# Minimum direct gaps across a set of crystals that contain sulfur

For 19 crystals that contain sulfur, we calculated the minimum direct gaps with G0W0@PBE in VASP, and the results are listed in the table. The structures used here had already been relaxed with another method, r2SCAN+D3(BJ). One column is not a result of the calculations at all: the mean atomic mass is given by the formula.

```
crystal           mean atomic mass (u)  minimum direct gap (eV)
GaS (P6_3/mmc)                    50.9                      2.9
ScInS3 (P3m1)                     51.2                      2.8
ZrSnSeS3 (P3m1)                   64.2                      2.0
PtSn3Se2S6 (Cm)                   75.1                      1.3
HfSnS4 (P3m1)                     70.9                      2.6
Al4Se3S (P3m1)                    47.1                      3.3
Bi2S3 (R-3m)                     102.8                      1.1
Zr3Se2S4 (P-1)                    62.2                      1.9
CuBiSCl2 (Cmcm)                   75.1                      1.2
RuS2 (Pa-3)                       55.1                      0.9
W2Mo2Te5S3 (Pm)                  107.8                      1.4
NbS2Cl2 (C2/m)                    45.6                      2.6
SnPbS4 (P3m1)                     75.7                      1.1
ZrHfSnS6 (P3m1)                   64.5                      2.4
SiSnS4 (P3m1)                     45.8                      2.2
SnSeS (P3m1)                      76.6                      2.1
ZrS2 (CdI2 type)                  51.8                      2.4
ZrSn2S6 (P-3m1)                   57.9                      2.4
H2S (P4_2nm)                      11.4                      6.9
```

As a rule, the crystals with a larger minimum direct gap have a lower mean atomic mass, though the rule is not strict. SnSeS and RuS2 run against this: SnSeS has the larger minimum direct gap (2.1 eV against 0.9 eV), yet its mean atomic mass is higher (76.6 u against 55.1 u). The minimum direct gap runs from 0.9 eV for RuS2 up to 6.9 eV for H2S.